### Crystals of space group I4/mmm: calculated density, minimum optical phonon frequency, maximum zone-centre phonon frequency without LO shift and mean nearest-neighbour distance

Here I collect 6 crystals of space group I4/mmm and give their density, minimum optical phonon frequency, maximum zone-centre phonon frequency without LO shift and mean nearest-neighbour distance, each calculated with PET-OMat-S using UPET.

| crystal | density (g/cm³) | min. optical phonon at Γ (cm⁻¹) | max. phonon at Γ, no LO shift (cm⁻¹) | mean nearest-neighbour distance (Å) |
|---|---|---|---|---|
| HfCr2N3 | 8.94 | 58.75 | 624.47 | 2.0420 |
| Zr3Hf2N5 | 9.74 | 95.96 | 503.42 | 2.2647 |
| ThRh2Si2 | 9.52 | 108.83 | 387.31 | 2.5842 |
| Fe3Co2 | 8.23 | 164.70 | 283.97 | 2.4608 |
| Li2PdH4 | 3.17 | 222.09 | 1853.83 | 1.8089 |
| TiGa5Cu2 | 7.32 | 77.82 | 229.81 | 2.6773 |

The mean nearest-neighbour distance ranges from 1.8089 Å for Li2PdH4 to 2.6773 Å for TiGa5Cu2. Crystals with a higher maximum zone-centre phonon frequency without LO shift mostly have a smaller mean nearest-neighbour distance. ThRh2Si2 and Fe3Co2 go against this: with 387.31 cm⁻¹ against 283.97 cm⁻¹, ThRh2Si2 has the higher maximum zone-centre phonon frequency without LO shift, while its mean nearest-neighbour distance (2.5842 Å) is larger than that of Fe3Co2 (2.4608 Å).